The table below lists the densities of 9 crystals that contain sulfur, calculated with r2SCAN+rVV10 in the unnamed plane-wave code. Mean atomic masses were obtained from the formulas, not from the calculations.

| crystal | structure | mean atomic mass (u) | density (g/cm³) |
|---|---|---|---|
| Pb3Se2S | Immm | 135.3 | 8.0 |
| C4S3Cl4 | P-1 | 26.0 | 2.1 |
| NiSbS3 | C2/m | 55.3 | 4.8 |
| AlGaAg2S4 | I-4 | 55.1 | 4.3 |
| SnSO4 | Pnma | 35.8 | 4.3 |
| Al4TeSe2S | P3m1 | 53.2 | 3.4 |
| MoTeS | R3m | 85.2 | 6.6 |
| Sc2Ge2Se2S3 | P3m1 | 54.4 | 4.2 |
| AgPbSBr | P4/nmm | 106.8 | 5.1 |

Among these crystals, the highest density belongs to Pb3Se2S, at 8.0 g/cm³, and the lowest to C4S3Cl4, at 2.1 g/cm³. In general, a higher mean atomic mass goes with a higher density in this table, though not in every case. One case against the tendency: Sc2Ge2Se2S3, with a higher mean atomic mass than SnSO4 (54.4 u against 35.8 u), has a density of 4.2 g/cm³, which is lower than the 4.3 g/cm³ of SnSO4. With a volume per atom of 21.650 Å³, against 13.804 Å³ for SnSO4, Sc2Ge2Se2S3 ends up less dense even though its atoms weigh more.